The table lists the density, band gap, density of states near the Fermi level and mean nearest-neighbour distance of 10 crystals of three elements. All values were calculated with mBEEF in VASP 6.6.1.

| crystal | structure | density (g/cm³) | band gap (eV) | DOS within 0.2 eV of the Fermi level (states/eV per atom) | mean nearest-neighbour distance (Å) |
|---|---|---|---|---|---|
| Nb6AlGa | Pm-3 | 8.02 | 0.00 | 1.28 | 2.6167 |
| NbWMo2 | P4/mmm | 12.29 | 0.00 | 0.48 | 2.7396 |
| AgAuO2 | R-3m | 9.14 | 0.00 | 0.42 | 2.1064 |
| Ta2Al3Co | R-3m | 9.75 | 0.00 | 0.73 | 2.5551 |
| BaScO3 | cubic perovskite | 5.13 | 0.00 | 1.13 | 2.2789 |
| TaAl2W5 | P-4m2 | 15.76 | 0.00 | 0.28 | 2.5471 |
| TaMoN | P4/nmm | 12.98 | 0.00 | 0.44 | 2.1519 |
| HfTi5Ga4 | P4/m | 6.93 | 0.00 | 1.05 | 2.6104 |
| La3GaO | Pm-3m | 6.73 | 0.00 | 0.63 | 2.7001 |
| IrWO4 | Cmmm | 11.11 | 0.00 | 0.24 | 1.9646 |

The density ranges from 5.13 g/cm³ for BaScO3 to 15.76 g/cm³ for TaAl2W5. There is a negative tendency. Where the density of states near the Fermi level is higher, the density is mostly lower. Compare Nb6AlGa and La3GaO. The density of states near the Fermi level of Nb6AlGa is higher: 1.28 states/eV per atom against 0.63 states/eV per atom. But its density is higher: 8.02 g/cm³ against 6.73 g/cm³. Crystals that contain tungsten: 3 entries, mean density 13.05 g/cm³. All others: mean density 8.38 g/cm³.